## Crystals that contain tellurium: mean nearest-neighbour distance, formation energy, density and band gap

This data set contains 10 crystals that contain tellurium. For each, GPAW 26.7.0 with MS2 provides the calculated mean nearest-neighbour distance, formation energy, density and band gap.

```
crystal             mean nearest-neighbour distance (Å)  formation energy (eV/atom)  density (g/cm³)  band gap (eV)
HfTeF2 (P4/mmm)                                   2.237                      -2.346             6.09            0.2
Zn4TeSeS2 (Cm)                                    2.393                      -0.623             4.95            1.3
Mg4TeSeS2 (Cm)                                    2.512                      -1.337             2.94            2.6
VCu3Te4 (P-43m)                                   2.532                      -0.226             6.39            0.7
PdTe (zinc blende)                                2.570                      -0.122             7.44            0.0
Ga2CdTe4 (I-4)                                    2.656                      -0.357             5.66            1.5
Ge4TeSe3 (R3m)                                    2.670                      -0.146             5.86            0.2
PdTe (rock salt)                                  2.749                      -0.333             9.36            0.0
LiInTe2 (P-4m2)                                   2.750                      -0.647             4.81            1.3
PdTe (NiAs type)                                  2.776                      -0.414             9.29            0.0
```

The 3 crystals that contain palladium have a mean band gap of 0.0 eV. The others average 1.1 eV. Crystals with a larger band gap mostly have a lower density. Compare VCu3Te4 with Ge4TeSe3: VCu3Te4 has a larger band gap (0.7 eV against 0.2 eV), and still its density is higher (6.39 g/cm³ against 5.86 g/cm³).